**Computed lattice parameter c, shear modulus, Poisson's ratio and lattice parameter b for crystals of space group P2 that contain oxygen**

We calculated the lattice parameter c, shear modulus, Poisson's ratio and lattice parameter b of 10 crystals of space group P2 that contain oxygen using PET-OMAD-S as implemented in UPET 0.3.1, and the results are collected in the following table.

| crystal | c (Å) | shear modulus (GPa) | Poisson's ratio | b (Å) |
|---|---|---|---|---|
| TaAl2PO8 | 4.725 | 112 | 0.295 | 5.26 |
| TaVAl2O8 | 4.801 | 85 | 0.326 | 5.42 |
| TaAl2SbO8 | 4.900 | 105 | 0.283 | 5.44 |
| TaAl2BiO8 | 4.954 | 87 | 0.296 | 5.51 |
| LiAlW2O8 | 4.849 | 64 | 0.304 | 5.59 |
| YScTa2O8 | 5.173 | 46 | 0.335 | 5.64 |
| MgZnW2O8 | 4.921 | 57 | 0.329 | 5.70 |
| CaZnW2O8 | 5.006 | 29 | 0.383 | 5.84 |
| ZnCdW2O8 | 4.994 | 39 | 0.365 | 5.84 |
| CdHgW2O8 | 5.086 | 27 | 0.393 | 5.92 |

The shear modulus ranges from 27 GPa for CdHgW2O8 to 112 GPa for TaAl2PO8. Across the table, the Poisson's ratio generally runs opposite to the shear modulus: where the shear modulus is higher, the Poisson's ratio is usually lower. For TaAl2PO8 and TaAl2SbO8 the tendency does not hold. With 112 GPa, the shear modulus of TaAl2PO8 is higher than the 105 GPa of TaAl2SbO8, yet its Poisson's ratio, 0.295, is higher than 0.283. For the 5 crystals that contain aluminium, the mean shear modulus amounts to 91 GPa, whereas the other crystals have a mean of 40 GPa.